For each of 13 crystals of space group R-3 that contain oxygen, the table shows the elastic constant C44 and density. These are calculated values (SevenNet-l3i5, SevenNet 0.13.0).

```
crystal    C44 (GPa)  density (g/cm³)
Mg6TeSO12         66             3.85
ScAlIn2O6         66             5.71
Sc3GaO6           60             4.16
TaNbAg2O6         59             7.74
Y2ScAlO6          51             4.91
La2MgSiO6         49             6.22
NbCu2BiO6         47             6.67
La2YAlO6          43             6.09
La2AlRuO6         40             6.96
La2SnPbO6         33             7.00
La2TiSnO6         27             6.13
LiBiO3             5             6.71
HfZnO3             4             8.13
```

On the whole, the density drops as the elastic constant C44 rises, though not in every case. The tendency does not hold for TaNbAg2O6 and La2TiSnO6. With 59 GPa, TaNbAg2O6 has a higher elastic constant C44 than La2TiSnO6 (27 GPa), while its density, 7.74 g/cm³, is higher than that of La2TiSnO6 (6.13 g/cm³). Sc3GaO6 and TaNbAg2O6 are almost level in elastic constant C44, at 60 GPa and 59 GPa. In density they are well apart, at 4.16 g/cm³ and 7.74 g/cm³.